Computed net spin moment per atom and formation energy for crystals of space group P3m1

The table holds 11 crystals of space group P3m1. It lists their net spin moment per atom and formation energy. SIESTA was used to compute these with PBE. Mean atomic mass is taken from the formula. It is not part of the computed results.

```
crystal      net moment per atom (μB)  mean atomic mass (u)  formation energy (eV/atom)
Ni2CuIr3                        0.287                   126                      0.1021
NiAg2Pt                         0.211                   117                      0.0925
CoPtAsI                         0.082                   114                      0.1076
MnCo9PtRu                       1.554                    73                      0.0795
CoNiRu                          0.697                    73                      0.1584
FeCoNi9Pt                       0.908                    70                     −0.0408
CoNiCu2                         0.557                    61                      0.0574
Ti4WMo3C4N4                     0.162                    48                     −0.8048
TiAl2Co                         0.145                    40                     −0.1482
MgCu2O3                         0.087                    33                     −1.1126
Mg5CoO6                         0.250                    23                     −2.2942
```

The formation energy ranges from −2.2942 eV/atom to 0.1584 eV/atom. The low end is Mg5CoO6. The high end is CoNiRu. Crystals with a higher formation energy mostly have a higher mean atomic mass as well. This is a tendency, not a strict rule.

Compare CoNiRu with NiAg2Pt. The formation energy is higher for CoNiRu, at 0.1584 eV/atom against 0.0925 eV/atom. The mean atomic mass of CoNiRu, 73 u, is nevertheless lower than that of NiAg2Pt, 117 u. Among the crystals here, 5 contain nickel. For these, the formation energy averages 0.0739 eV/atom. For all others it averages −0.6955 eV/atom.